A table of mean nearest-neighbour distance, density and formation energy for crystals that contain gallium

Below you will find 10 crystals that contain gallium. Their mean nearest-neighbour distance, density and formation energy were calculated with SevenNet-0, and SevenNet was the program used. Only the mean atomic mass is not calculated here. It is simply derived from the formula of each crystal.

```
crystal        structure  mean nearest-neighbour distance (Å)  density (g/cm³)  mean atomic mass (u)  formation energy (eV/atom)
GaSb           rock salt                                 2.90            6.536                    96                        0.02
Al2Ga3InSb6           C2                                 2.87            6.161                    92                        0.05
BeGaPt2          Heusler                                 2.60           14.466                   117                       -0.60
Al2Ga2InAs2P3         Cm                                 2.42            4.010                    55                       -0.43
Mn6GaBi            P-6m2                                 2.38            9.021                    76                        0.25
GaInN2              C2/m                                 2.19            7.593                    53                        0.13
NbGaO4             I-4m2                                 2.01            4.948                    38                       -2.20
Al5Ga3N8            P3m1                                 1.92            4.293                    29                       -1.10
Al2GaBN4            P3m1                                 1.78            4.041                    24                       -0.92
GaAsO4            P3_121                                 1.74            3.954                    35                       -1.51
```

One trend stands out: when the density is higher, the mean atomic mass is in most cases higher too. Exceptions do occur, such as Mn6GaBi compared with GaSb. With 9.021 g/cm³ against 6.536 g/cm³, Mn6GaBi has the higher density, but its mean atomic mass (76 u) is lower than that of GaSb (96 u). The atoms of GaSb are heavier, yet GaSb is the less dense of the two. The reason is that they take up more room: 24.3 Å³ per atom against 14.0 Å³ for Mn6GaBi. Density is mean atomic mass divided by volume per atom, so the extra volume more than makes up for the extra mass. Looking down the column, BeGaPt2 has the highest density in the table (14.466 g/cm³), while GaAsO4 has the lowest (3.954 g/cm³). If we average separately, the 4 crystals that contain aluminium reach a mean density of 4.626 g/cm³, and the rest reach 7.753 g/cm³.